The table lists the minimum direct gap, lattice parameter a and effective electron mass of 7 crystals of space group F-43m that contain selenium, calculated with PBEsol in VASP 6.6.1.

| crystal | minimum direct gap (eV) | a (Å) | electron mass (mₑ) |
|---|---|---|---|
| MgSc4ZnSe8 | 0.42 | 11.00 | 0.248 |
| LiLu4AlSe8 | 0.60 | 11.21 | 0.268 |
| Cu8SeSO2 | 1.18 | 9.22 | 0.546 |
| CsLiMoSe4 | 1.29 | 10.87 | 3.286 |
| MgZnAl4Se8 | 1.67 | 10.65 | 0.189 |
| CaSeO4 | 2.63 | 7.39 | 0.410 |
| SrSeO4 | 2.94 | 7.47 | 0.404 |

On the whole, the lattice parameter a falls as the minimum direct gap rises, though the trend admits exceptions. LiLu4AlSe8 has a larger minimum direct gap than MgSc4ZnSe8 (0.60 eV against 0.42 eV), yet its lattice parameter a is larger, at 11.21 Å against 11.00 Å. Of all entries, the largest minimum direct gap belongs to SrSeO4 (2.94 eV) and the smallest minimum direct gap to MgSc4ZnSe8 (0.42 eV).